Below are 14 crystals of three elements with their volume per atom and minimum optical phonon frequency. The values come from calculations with AM05, run in SIESTA 5.4.2.

\begin{tabular}{lrrr}
\hline
crystal & structure & volume per atom (Å³) & min. optical phonon at Γ (cm⁻¹) \\
\hline
CaCuSb & P6\_3/mmc & 22.80 & 24.6 \\
Ga2InSb3 & Imm2 & 31.09 & 47.1 \\
Pb3SeS2 & P-3m1 & 27.33 & 48.8 \\
CaIn2Te4 & I-4 & 35.35 & 50.0 \\
In4AsP3 & P-4m2 & 26.65 & 51.3 \\
Li2CS3 & P6\_3/mcm & 16.13 & 51.6 \\
Mg2PtSn & P6\_3/mmc & 19.64 & 54.4 \\
CdZnS2 & P-4m2 & 22.43 & 62.8 \\
Li2HgBi & F-43m & 21.96 & 68.7 \\
KMgSb & P4/nmm & 31.86 & 74.3 \\
Na2MoO4 & spinel & 13.80 & 112.2 \\
ZrSiS & P4/nmm & 16.61 & 134.7 \\
Al2NiRh & Heusler & 12.62 & 177.9 \\
NbNiSi & half-Heusler & 14.74 & 263.1 \\
\hline
\end{tabular}

The volume per atom ranges from 12.62 Å³ for Al2NiRh to 35.35 Å³ for CaIn2Te4. The minimum optical phonon frequency and the volume per atom tend to move in opposite directions. A higher minimum optical phonon frequency mostly goes with a smaller volume per atom. One exception is KMgSb. It has a higher minimum optical phonon frequency than CaCuSb (74.3 cm⁻¹ against 24.6 cm⁻¹), but a larger volume per atom (31.86 Å³ against 22.80 Å³). Split the table into the 3 crystals that contain indium and the rest. The mean volume per atom is 31.03 Å³ for the first group and 19.99 Å³ for the second.